Volume per atom, density and band gap of crystals that contain nitrogen from calculation

For this numerical experiment the volume per atom, density and band gap of 10 crystals that contain nitrogen were calculated with LDA, using the unnamed code, and the results are collected in the following table.

| crystal | structure | volume per atom (Å³) | density (g/cm³) | band gap (eV) |
|---|---|---|---|---|
| Ta2N | P-31m | 12.85 | 16.19 | 0.00 |
| TaN | NiAs type | 10.39 | 15.58 | 0.00 |
| TaN | P-62m | 11.00 | 14.71 | 0.00 |
| Mo2N | R-3m | 11.56 | 9.86 | 0.00 |
| GdN | WC type | 14.67 | 9.69 | 0.21 |
| VN | rock salt | 8.26 | 6.53 | 0.00 |
| Al2InN3 | Cmc2_1 | 11.58 | 5.04 | 2.45 |
| YAl7N8 | Cm | 11.02 | 3.67 | 3.36 |
| ScAl3N4 | P1 | 10.93 | 3.46 | 3.33 |
| Si3N4 | P6_3/m | 10.26 | 3.24 | 4.22 |

A general tendency emerges from the data, in that a lower density is usually found in crystals with a larger band gap. Not all crystals follow the trend, as GdN and VN show. The band gap is larger for GdN (0.21 eV versus 0.00 eV), but the density of GdN, 9.69 g/cm³, is higher than that of VN, 6.53 g/cm³. Splitting the table into the 3 crystals that contain aluminium and the rest, we obtain mean band gap values of 3.05 eV and 0.63 eV, respectively.

The band gaps obtained here with LDA are likely smaller than measured ones, as is usual for this method.